Computed ionisation energy, minimum direct gap and electron affinity for a set of films with (110) faces

Calculated values of ionisation energy, minimum direct gap and electron affinity are reported here for 11 films with (110) faces. They were obtained with GPAW at the PBEsol level. The atomic positions and cell parameters used were those obtained from a previous PBE relaxation.

```
crystal        crystal structure                     film  ionisation energy (eV)  minimum direct gap (eV)  electron affinity (eV)
BaTe(110)              rock salt                    7.5 Å                    3.64                      0.9                   2.768
Pb3SeS2(110)              I4/mmm                    6.1 Å                    4.51                      1.4                   3.145
SiSn(110)            zinc blende         10.7 Å, H-capped                    4.53                      1.0                   3.627
GaSb(110)                      –  11 Å, Sb at the surface                    4.56                      0.6                   4.153
SiC(110)             zinc blende         15.4 Å, H-capped                    5.04                      1.6                   3.472
CdSiAs2(110)               I-42d                    6.3 Å                    5.14                      0.4                   4.692
ZnTe(110)            zinc blende                   17.5 Å                    5.21                      1.4                   3.854
BP(110)              zinc blende                    6.4 Å                    5.78                      1.5                   5.226
ZnBeO2(110)                I-42d                    9.1 Å                    6.40                      2.7                   3.819
CaV2O6(110)                 C2/m                    3.5 Å                    6.98                      2.6                   4.473
Cs2PbCl6(110)              Fm-3m                    7.7 Å                    7.29                      1.6                   5.668
```

Across the table, the minimum direct gap is largest for ZnBeO2(110) (2.7 eV) and smallest for CdSiAs2(110) (0.4 eV). In most cases, a crystal whose ionisation energy is higher also has a minimum direct gap that is larger. The trend does not hold for CdSiAs2(110) and Pb3SeS2(110). The ionisation energy is higher for CdSiAs2(110) (5.14 eV) than for Pb3SeS2(110) (4.51 eV), but the minimum direct gap of CdSiAs2(110), 0.4 eV, is smaller than the 1.4 eV of Pb3SeS2(110). The same departure from the trend is seen for ZnTe(110) and SiC(110): the ionisation energy is higher for ZnTe(110) (5.21 eV) than for SiC(110) (5.04 eV), but the minimum direct gap of ZnTe(110) (1.4 eV) is smaller than that of SiC(110) (1.6 eV). CdSiAs2(110) (5.14 eV) and ZnTe(110) (5.21 eV) differ little in ionisation energy. Their minimum direct gaps, 0.4 eV and 1.4 eV, are however clearly distinct.